## Results: density and mean nearest-neighbour distance for crystals that contain phosphorus

I used VASP with PBE to calculate the density and mean nearest-neighbour distance of the 9 crystals that contain phosphorus in this table.

```
crystal,density (g/cm³),mean nearest-neighbour distance (Å)
Rb2Na2PBr (P4mm),2.7,3.11
In8Sb3As3P2 (P3m1),5.2,2.69
Mg2CdPCl3 (P4/mmm),3.2,2.62
In6AsP5 (P3m1),4.7,2.59
Ga5InSb3AsP2 (Cm),5.0,2.51
Ga4In2As3P3 (P3m1),4.7,2.48
Al3Ga2As4P (R3m),4.0,2.45
Ga2AsP (C2),4.6,2.42
Ga2AsP (P2/m),4.5,2.39
```

In8Sb3As3P2 has the highest density in the table, 5.2 g/cm³, and Rb2Na2PBr has the lowest density, 2.7 g/cm³. In this set, knowing the density of a crystal tells me little about its mean nearest-neighbour distance.

Volumes from PBE tend to be a little larger than measured ones, which makes the densities a little too low.